Calculated minimum direct gap and elastic constant C13 of crystals that contain calcium

Using SIESTA and PBEsol, we obtained the minimum direct gap and elastic constant C13 of 9 crystals that contain calcium, listed in the table that follows.

```
crystal           minimum direct gap (eV)  C13 (GPa)
K2CaH4 (I4/mmm)                      3.29        9.8
CaHfSO2 (P4/mmm)                     2.66       35.0
Ca3Te2Se (P-6m2)                     2.55       25.9
SrCaNCl (R3m)                        2.12       29.0
Ca2PI (R-3m)                         1.88       21.6
Ca2PBr (R-3m)                        1.82       22.0
Ca2PCl (R-3m)                        1.74       22.9
CaMg2As2 (P-3m1)                     1.57       28.4
CaMg2Bi2 (P-3m1)                     0.49       21.8
```

We find no clear relation between the elastic constant C13 and the minimum direct gap in this table. Going down the group in the series Ca2PCl 22.9 GPa, Ca2PBr 22.0 GPa, Ca2PI 21.6 GPa, the elastic constant C13 falls at every step.